Maximum zone-centre phonon frequency without LO shift and volume per atom for crystals of space group P-3m1

Below are 14 crystals of space group P-3m1 with their maximum zone-centre phonon frequency without LO shift and volume per atom. All values are calculated: PBEsol, run in Quantum ESPRESSO.

| crystal | max. phonon at Γ, no LO shift (cm⁻¹) | volume per atom (Å³) |
|---|---|---|
| SrMg2Sb2 | 238 | 29.52 |
| SrAg2S2 | 260 | 21.26 |
| BaMg2As2 | 265 | 26.48 |
| YAl2Si2 | 382 | 19.59 |
| La2O3 | 441 | 16.01 |
| Mg2PbN2 | 464 | 14.41 |
| MgBe2P2 | 526 | 14.05 |
| BaAl2C2 | 540 | 15.05 |
| SrAl2C2 | 559 | 13.92 |
| CaAl2C2 | 596 | 12.82 |
| Hf2TiC2N | 671 | 11.25 |
| ZnBe2N2 | 702 | 7.65 |
| Al2GaN3 | 763 | 8.67 |
| K2BaMgP2O8 | 1101 | 13.10 |

A larger volume per atom tends to go with a lower maximum zone-centre phonon frequency without LO shift, though not in every case. One exception: K2BaMgP2O8 has a larger volume per atom than Hf2TiC2N, 13.10 Å³ against 11.25 Å³, but its maximum zone-centre phonon frequency without LO shift is higher, 1101 cm⁻¹ against 671 cm⁻¹. The 3 crystals that contain strontium have a mean maximum zone-centre phonon frequency without LO shift of 352 cm⁻¹. The others average 586 cm⁻¹. Replacing one element by the next in its group lowers the maximum zone-centre phonon frequency without LO shift each time: CaAl2C2 596 cm⁻¹, SrAl2C2 559 cm⁻¹, BaAl2C2 540 cm⁻¹.